Below are 9 point defects in crystals that contain molybdenum with their density of states near the Fermi level and change in volume per atom. All values are calculated: PBEsol, run in the unnamed plane-wave code.

| crystal | crystal structure | defect | DOS within 0.4 eV of the Fermi level (states/eV per atom) | change in volume (%) |
|---|---|---|---|---|
| MoSi2 | I4/mmm | Ge-doped, cell of 27 atoms | 0.1 | 0.7 |
| Ru6WMo | P-6m2 | Ni-doped, cell of 24 atoms | 0.9 | −0.8 |
| IrMo3 | P4_2/mmc | Ta-doped, −1.2% biaxial strain in the (001) plane, cell of 32 atoms | 1.0 | 0.4 |
| NbW2Mo | Pmmm | 25% Ta | 0.4 | 0.0 |
| Mo | bcc | 6.25% W | 0.6 | −0.1 |
| TiMoN | Imma | O-doped, cell of 30 atoms | 0.6 | −0.5 |
| TiMoN2 | C2/m | W-doped, cell of 32 atoms | 0.4 | 0.1 |
| MoN | P6_3mc | Li-doped, cell of 32 atoms | 0.4 | −1.1 |
| ZrHfMo4 | F-43m | 25% W | 0.6 | 0.5 |

There is no obvious link between the density of states near the Fermi level and the change in volume per atom in these data.